# Computed maximum gap near the Fermi level, change in volume per atom and distance to the site's neighbours of selected point defects in crystals that contain gallium

For 9 point defects in crystals that contain gallium, the maximum gap near the Fermi level, change in volume per atom and distance to the site's neighbours given here were calculated with PBEsol, using the unnamed code.

```
crystal     crystal structure                      defect  max. gap near the Fermi level (eV)  change in volume (%)  mean distance to neighbours (Å)
LuYGa2O6                 Imm2                    16.7% Cl                               2.032                  22.1                            2.606
LaGaO3                   R-3c  Pb-doped, cell of 40 atoms                               2.019                   4.5                            2.233
ScAlGa2O6                  R3  Sn-doped, cell of 40 atoms                               3.177                   4.3                            2.130
GaN                  wurtzite                    12.5% Au                               0.784                   3.5                            2.145
GaAlP2                   P3m1                    12.5% Se                               1.265                   1.9                            2.527
AlGa2In2P5                 Cm  Se-doped, cell of 30 atoms                               1.243                   1.3                            2.555
Al2GaInN4                  Cm  Mg-doped, cell of 32 atoms                               1.805                   1.3                            2.060
GaInO3                    R3c                    12.5% Zn                               1.584                   0.7                            2.095
ZnGa2O4                spinel   B-doped, cell of 56 atoms                               2.403                  −1.3                            1.572
```

At 2.606 Å, the distance to the site's neighbours of LuYGa2O6 with 16.7% Cl is the largest listed here. The smallest value, 1.572 Å, is that of B-doped ZnGa2O4. As a rule, though with some exceptions, the crystals with the larger changes in volume per atom also have the larger distances to the site's neighbours. Not every pair follows the pattern. For Sn-doped ScAlGa2O6 and Se-doped AlGa2In2P5, the changes in volume per atom are 4.3 % and 1.3 %, so Sn-doped ScAlGa2O6 has the larger change in volume per atom, yet the distances to the site's neighbours are 2.130 Å and 2.555 Å, and the distance to the site's neighbours of Sn-doped ScAlGa2O6 is the smaller one.